**Electron affinity and surface energy for films that contain carbon**

Calculated values of electron affinity and surface energy are given below for 6 films that contain carbon. All calculations used WC and were run in SIESTA.

```
crystal,crystal structure,film,electron affinity (eV),surface energy (J/m²)
ZnSnTeC(11-20),R3m,7.6 Å,4.344,0.67
CO2(001),P4_12_12,9.9 Å,3.597,-0.15
PbCO3(010),Pnma,5.2 Å,2.709,0.51
CdCN2(110),I-42d,6.9 Å,3.388,0.29
Si7C(11-20),P3m1,3.6 Å,4.312,0.86
Si2GeC(11-20),P3m1,6.8 Å,4.303,0.52
```

Of the crystals listed, Si7C(11-20) has the highest surface energy (0.86 J/m²) and CO2(001) the lowest (−0.15 J/m²). Crystals whose electron affinity is larger mostly show a higher surface energy as well. This does not hold for every pair. CO2(001) has the larger electron affinity (3.597 eV against 2.709 eV for PbCO3(010)), yet its surface energy is lower: −0.15 J/m² against 0.51 J/m².